For 11 films with (100) faces, the density of states near the Fermi level and work function given below were obtained from r2SCAN+SOC calculations performed in the unnamed plane-wave code. Geometries were taken from a prior relaxation with PBE.

```
crystal          crystal structure                     film  DOS within 0.2 eV of the Fermi level (states/eV per atom)  work function (eV)
Ir5Se2O8(100)                    –  11 Å, Se at the surface                                                       0.61                 5.1
Ir5S2O8(100)                     –   11 Å, S at the surface                                                       0.57                 5.5
Al4CuRu(100)                P4/nmm                    8.3 Å                                                       0.37                 4.2
ZrHfN(100)                  Pmn2_1                    6.6 Å                                                       0.80                 3.1
TaWSi2GeC(100)                   –    8 Å, C at the surface                                                       0.48                 4.6
HfNbO4(100)                   Pmmn                    5.4 Å                                                       0.28                 3.3
IrSi(100)                     Pnma                   16.7 Å                                                       0.53                 5.1
LaAl3Ag(100)                  I4mm                    6.6 Å                                                       0.49                 3.7
Nb3W4Mo11(100)                   –    8 Å, W at the surface                                                       0.73                 4.2
NbMo5(100)                       –   8 Å, Mo at the surface                                                       0.76                 3.9
TaWSi2GeSn(100)                  –   8 Å, Sn at the surface                                                       0.52                 4.7
```

Within the present data, the work function gives no clear indication of the density of states near the Fermi level. Ir5S2O8(100) has the largest work function in the table (5.5 eV), and ZrHfN(100) the smallest work function (3.1 eV). Averaged over the 3 crystals that contain iridium, the work function is 5.2 eV. For the remaining crystals, the mean is 4.0 eV.